Computed net spin moment per atom and formation energy for crystals that contain potassium

These are calculated values, not measured ones: net spin moment per atom and formation energy for 6 crystals that contain potassium, computed with r2SCAN using the unnamed code. The mean atomic mass column needs no calculation, since it is fixed by the formula.

| crystal | structure | mean atomic mass (u) | net moment per atom (μB) | formation energy (eV/atom) |
|---|---|---|---|---|
| KEuAg5Pd5 | Cmm2 | 105.21 | 0.568 | -0.22 |
| K3MoCl6 | Fm-3m | 42.59 | 0.300 | -1.81 |
| K3MoF6 | Fm-3m | 32.72 | 0.300 | -2.87 |
| RbKCuBr4 | I-4m2 | 72.53 | 0.143 | -1.30 |
| K2IrMoO6 | P4/mmm | 46.24 | 0.100 | -1.70 |
| KFeBr4 | P4/mmm | 69.09 | 0.000 | -1.11 |

K3MoF6 sits at the low end with a formation energy of -2.87 eV/atom, and KEuAg5Pd5 at the high end with -0.22 eV/atom. There is a tendency for the formation energy to be higher where the mean atomic mass is higher. The trend breaks for RbKCuBr4 and KFeBr4. Although RbKCuBr4 has the higher mean atomic mass of the two (72.53 u and 69.09 u), its formation energy is lower, at -1.30 eV/atom against -1.11 eV/atom. Split the table into the 3 crystals that contain molybdenum and the others: the mean formation energy is -2.13 eV/atom for the first group and -0.88 eV/atom for the second.